Below are the net spin moment per atom, degree of spin polarisation near the Fermi level and formation energy for 10 crystals of space group P-3m1. All values are my own calculations, done with PBE in Quantum ESPRESSO.

| crystal | net moment per atom (μB) | degree of spin polarisation (%) | formation energy (eV/atom) |
|---|---|---|---|
| Cu2Ru3 | 0.2 | 3.2 | 0.798 |
| CoAg | 0.9 | 48.5 | 0.262 |
| Rb4CoAuC4 | 0.0 | 66.9 | 0.179 |
| CoRh | 1.0 | 22.7 | 0.069 |
| FeNi5 | 1.0 | 75.0 | -0.010 |
| CrFeAs2 | 0.6 | 39.5 | -0.134 |
| Fe2Si | 0.7 | 47.0 | -0.360 |
| K2MnAuCl6 | 0.4 | 74.0 | -1.176 |
| Rb2MnAuCl6 | 0.4 | 75.4 | -1.204 |
| Cs2MnAuCl6 | 0.4 | 79.5 | -1.241 |

As a rule in this table, a higher formation energy goes together with a lower degree of spin polarisation near the Fermi level. I note Rb4CoAuC4 against CrFeAs2 as an exception: the formation energy is 0.179 eV/atom vs. -0.134 eV/atom, so the formation energy of Rb4CoAuC4 is higher, while its degree of spin polarisation near the Fermi level, 66.9 %, is higher than the 39.5 % I get for CrFeAs2.

CoAg and CoRh also go against the trend: CoAg has the higher formation energy (0.262 eV/atom against 0.069 eV/atom), yet its degree of spin polarisation near the Fermi level is higher, 48.5 % against 22.7 % for CoRh. The 4 crystals that contain gold have a mean degree of spin polarisation near the Fermi level of 74.0 %, the others one of 39.3 %. Of all entries, Cs2MnAuCl6 comes out with the highest degree of spin polarisation near the Fermi level (79.5 %). The lowest degree of spin polarisation near the Fermi level is that of Cu2Ru3, at 3.2 %.